## Computed change in volume per atom, distance to the site's neighbours and density of states near the Fermi level of point defects in crystals that contain phosphorus

The table lists the change in volume per atom, distance to the site's neighbours and density of states near the Fermi level of 7 point defects in crystals that contain phosphorus. All values were calculated with r2SCAN+D3(BJ)-ATM in the unnamed plane-wave code.

| crystal | crystal structure | defect | change in volume (%) | mean distance to neighbours (Å) | DOS within 0.4 eV of the Fermi level (states/eV per atom) |
|---|---|---|---|---|---|
| Sn4As3P | Pm-3m | Sb-doped, cell of 32 atoms | 0.13 | 2.85 | 0.32 |
| Pd3P | Pnma | Te-doped, cell of 32 atoms | 2.87 | 2.61 | 0.36 |
| Nb4P3C | P3m1 | 16.7% S | 0.14 | 2.61 | 0.46 |
| SrCuP | P6_3/mmc | Sn-doped, cell of 24 atoms | 3.72 | 2.54 | 0.14 |
| In3AsPN | P3m1 | Si-doped, cell of 54 atoms | -0.26 | 2.53 | 0.10 |
| MoP2 | Cmc2_1 | Ru-doped, cell of 36 atoms | -0.33 | 2.48 | 0.17 |
| Sc5PN4 | R-3m | C-doped, cell of 40 atoms | 0.63 | 2.26 | 0.14 |

Knowing the change in volume per atom of a crystal here does not help predict its distance to the site's neighbours. The largest change in volume per atom belongs to Sn-doped SrCuP (3.72 %). The smallest change in volume per atom belongs to Ru-doped MoP2 (-0.33 %).